We calculated the mean nearest-neighbour distances of 16 crystals of space group I2_12_12_1 with PBEsol as implemented in the unnamed code, and the table that follows reports the values obtained. Unlike the other columns, the mean atomic mass was not calculated but derived from the formula of each crystal.

```
crystal	mean atomic mass (u)	mean nearest-neighbour distance (Å)
ZrTaV4	79.32	2.620
GaCuTeSe	84.96	2.452
CdGeAsP	72.73	2.421
Al3AgAsPTe2	68.74	2.505
AlAgTeSe	85.36	2.526
Si3Ge4Sn	61.69	2.431
ZnSnAsP	72.50	2.428
GaAuTeSe	118.32	2.543
ZnGeSbP	72.69	2.436
CdAsP	72.77	2.417
SiGe2Sn	73.01	2.474
ZnHg2Te3	141.56	2.756
ZnSiSbAs	72.54	2.458
ZnCd2Se3	87.85	2.564
SbNO	50.59	1.944
InAgPBr	83.39	2.511
```

Within the table, ZnHg2Te3 has the largest mean nearest-neighbour distance, at 2.756 Å, while SbNO has the smallest, at 1.944 Å. As a rule, though not without exceptions, the crystals with a larger mean nearest-neighbour distance are also those with a higher mean atomic mass. Not all crystals follow the trend, as Al3AgAsPTe2 and CdAsP show. The mean nearest-neighbour distance is larger for Al3AgAsPTe2 (2.505 Å versus 2.417 Å), but the mean atomic mass of Al3AgAsPTe2, 68.74 u, is lower than that of CdAsP, 72.77 u.

Whether every one of these crystals can be made is not something these calculations reveal, and some of them exist only on paper.